## Calculated densities of states near the Fermi level of crystals that contain gold

The table below lists the densities of states near the Fermi level of 10 crystals that contain gold, as calculated with OFR2 in VASP 6.6.1. Before the values were computed, the structures were relaxed with r2SCAN. The mean atomic mass is not a result of the calculations but follows directly from the chemical formula.

```
crystal             mean atomic mass (u)  DOS within 0.2 eV of the Fermi level (states/eV per atom)
Au5Sn (R32)                       183.93                                                      0.282
Ag2Au7 (P-31m)                    177.17                                                      0.263
AuPd (R-3m)                       151.69                                                      0.681
Ag5Au4 (I4/mmm)                   147.47                                                      0.269
In4AgAu (P4/mmm)                  127.35                                                      0.379
In4AuPd (P4/mmm)                  127.11                                                      0.337
In4CuAu (P4/mmm)                  119.97                                                      0.341
In4NiAu (P4/mmm)                  119.16                                                      0.379
Ba2CuAuAs2 (P-6m2)                114.17                                                      0.097
Cu7Au (P-6m2)                      80.22                                                      0.345
```

At one end of the range lies AuPd, whose density of states near the Fermi level of 0.681 states/eV per atom is the highest in the table. At the other end lies Ba2CuAuAs2, with 0.097 states/eV per atom. No clear relation between the density of states near the Fermi level and the mean atomic mass can be seen in this table.